# Films that contain aluminium: ionisation energy and minimum direct gap

Calculated with HSE06 in VASP, the ionisation energy and minimum direct gap of 11 films that contain aluminium are collected in the table below. All calculations start from structures previously relaxed with PBEsol.

```
crystal               crystal structure                     film  ionisation energy (eV)  minimum direct gap (eV)
Al2TeC(11-20)                       R3m                    9.1 Å                    4.84                     1.26
AlGaSbAs(11-20)                    P3m1                    6.3 Å                    5.46                     1.52
AlGaCu2O4(11-20)                  P-3m1                    7.3 Å                    5.55                     2.38
Al5SbAs4(11-20)                     R3m                    8.2 Å                    5.58                     1.89
Al5InAs6(010)                        Cm                    6.1 Å                    5.74                     0.99
Al2InAsP2(100)                     Imm2                    8.0 Å                    5.90                     2.30
Al2AsP(11-20)                       R3m                   13.8 Å                    5.94                     1.95
Al2GaAs3(100)                     I-4m2                    4.0 Å                    5.96                     2.61
Zn7Al7As2P5S7(11-20)                  –  13 Å, As at the surface                    6.33                     2.80
AlP(110)                    zinc blende                    3.9 Å                    6.55                     3.22
Al2S3(10-10)                       R-3c                    7.0 Å                    6.94                     3.30
```

In general, a larger minimum direct gap goes with a higher ionisation energy in this table. Compare AlGaSbAs(11-20) and Al5InAs6(010). Although the minimum direct gap of AlGaSbAs(11-20) is larger (1.52 eV against 0.99 eV), its ionisation energy (5.46 eV) is lower than the 5.74 eV of Al5InAs6(010). Likewise, AlGaCu2O4(11-20) has a larger minimum direct gap than Al2AsP(11-20) (2.38 eV and 1.95 eV, respectively), but the ionisation energy of AlGaCu2O4(11-20) is lower, at 5.55 eV against 5.94 eV. The highest ionisation energy in the table belongs to Al2S3(10-10) (6.94 eV), the lowest to Al2TeC(11-20) (4.84 eV).